The formation energy and density of states near the Fermi level of crystals of space group Cm

This table gives the formation energy and density of states near the Fermi level of 7 crystals of space group Cm. The figures were calculated, using PBE within SIESTA. The column of mean atomic masses needs no calculation, since it comes straight from the formula.

| crystal | mean atomic mass (u) | formation energy (eV/atom) | DOS within 0.2 eV of the Fermi level (states/eV per atom) |
|---|---|---|---|
| SiGe2C | 46 | 0.483 | 0.2 |
| SiSnC | 53 | 0.566 | 0.2 |
| Al5Cu3Rh2 | 53 | -0.485 | 0.3 |
| SiSn2C | 69 | 0.400 | 0.3 |
| Ag2As2TeSe2S3 | 75 | 0.018 | 0.4 |
| NbW2Si5Ge | 75 | -0.328 | 0.3 |
| NbW3CN3 | 87 | -0.574 | 0.4 |

Of the crystals listed, SiSnC has the highest formation energy (0.566 eV/atom) and NbW3CN3 the lowest (-0.574 eV/atom). As a general trend, a crystal with a higher formation energy tends to have a lower density of states near the Fermi level. One case running against this is Ag2As2TeSe2S3, whose formation energy (0.018 eV/atom) exceeds that of Al5Cu3Rh2 (-0.485 eV/atom) while its density of states near the Fermi level (0.4 states/eV per atom) is higher than that of Al5Cu3Rh2 (0.3 states/eV per atom). If we separate out the 4 crystals that contain silicon, their mean formation energy comes to 0.280 eV/atom, compared with -0.347 eV/atom for the rest.